Calculated values of work function and density of states near the Fermi level are given for 6 films that contain antimony. All calculations were carried out in VASP 6.6.1 at the rev-vdW-DF2 level. The geometries are those obtained from an earlier relaxation with PBEsol.

| crystal | crystal structure | film | work function (eV) | DOS within 0.2 eV of the Fermi level (states/eV per atom) |
|---|---|---|---|---|
| Th2SbAs(001) | – | 13 Å, As at the surface | 3.38 | 0.821 |
| ThSb(001) | – | 13 Å, Sb at the surface | 3.80 | 0.793 |
| TiGaSb(100) | Fdd2 | 5.3 Å | 4.60 | 0.779 |
| Th2BiSb(001) | – | 13 Å, Bi at the surface | 3.93 | 0.764 |
| Th2SnSb(001) | – | 13 Å, Sn at the surface | 4.11 | 0.736 |
| YSb(110) | rock salt | 8.7 Å | 4.12 | 0.245 |

Crystals with a larger work function tend to have a lower density of states near the Fermi level. One deviation is found for TiGaSb(100) and Th2SnSb(001). The work function is 4.60 eV for TiGaSb(100) and 4.11 eV for Th2SnSb(001), while the density of states near the Fermi level is 0.779 states/eV per atom and 0.736 states/eV per atom, so the density of states near the Fermi level of TiGaSb(100) is higher despite its larger work function. Among the listed crystals, the density of states near the Fermi level of Th2SbAs(001) is highest and that of YSb(110) is lowest, with 0.821 states/eV per atom and 0.245 states/eV per atom respectively. Th2SnSb(001) and YSb(110) have nearly the same work function (4.11 eV and 4.12 eV), but clearly different values of the density of states near the Fermi level (0.736 states/eV per atom and 0.245 states/eV per atom).